### Properties of crystals that contain iodine: band gap and volume per atom

This table contains band gap and volume per atom of 17 crystals that contain iodine, computed at the PBEsol level with VASP.

```
crystal        structure  band gap (eV)  volume per atom (Å³)
In2Sn2IBrO6         Fmmm          0.000                  16.4
Au2IN3              R-3m          0.000                  16.5
Na2Li2I2O         I4/mmm          3.185                  21.6
NaIF2               R-3m          2.429                  22.2
Mg4SbI2N           I-4m2          0.000                  23.3
Na6I5Cl             C2/m          3.478                  30.9
Sr2PI               R-3m          1.445                  33.4
BaNa4S2I2         P4/mmm          1.863                  33.6
Ag2HgI4              I-4          1.101                  35.9
Tl3IBr2            P-6m2          1.607                  36.9
Cs2Pb2IBr2Cl3       Pmm2          1.521                  39.3
CsKAgBiI4Br2       I-4m2          0.733                  39.6
TlPbI2Br            Pmmm          0.729                  40.7
K2PtI4            P4/mmm          1.117                  41.0
Cs2AgBiI5Br         I4mm          0.679                  41.3
Cs2NaI3            P-3m1          3.571                  47.1
CsScI4              Cmmm          1.592                  48.6
```

No consistent tendency links the volume per atom to the band gap among the listed crystals. Band gaps are usually underestimated by PBEsol relative to measurement.